## Films with (10-10) faces: mean nearest-neighbour distance and surface energy

For 8 films with (10-10) faces, the table gives the mean nearest-neighbour distance and surface energy as calculated in UPET at the PET-OMat-S level.

```
crystal,crystal structure,film,mean nearest-neighbour distance (Å),surface energy (J/m²)
K3I2Br(10-10),P-3m1,17.2 Å,3.3828,0.215
Sr(10-10),hcp,10.9 Å,4.1871,0.276
NiMoP2(10-10),P6_3/mmc,5.8 Å,2.3001,1.499
ZrHfSn(10-10),P-62m,20.0 Å,2.9288,1.651
Al5Mo(10-10),P6_322,12.7 Å,2.7117,1.907
TiNbAl2Ru4(10-10),R-3m,3.7 Å,2.4747,2.637
ReMo(10-10),R-3m,4.0 Å,2.5463,2.799
Be2Fe(10-10),P6_3/mmc,10.8 Å,2.1601,2.926
```

The mean nearest-neighbour distance and the surface energy tend to move in opposite directions: a larger mean nearest-neighbour distance usually comes with a lower surface energy. Al5Mo(10-10) and NiMoP2(10-10) run counter to this tendency. The mean nearest-neighbour distance of Al5Mo(10-10) (2.7117 Å) exceeds that of NiMoP2(10-10) (2.3001 Å), whereas the surface energy of Al5Mo(10-10) (1.907 J/m²) is higher than that of NiMoP2(10-10) (1.499 J/m²). The mean nearest-neighbour distance is largest for Sr(10-10), at 4.1871 Å, and smallest for Be2Fe(10-10), at 2.1601 Å.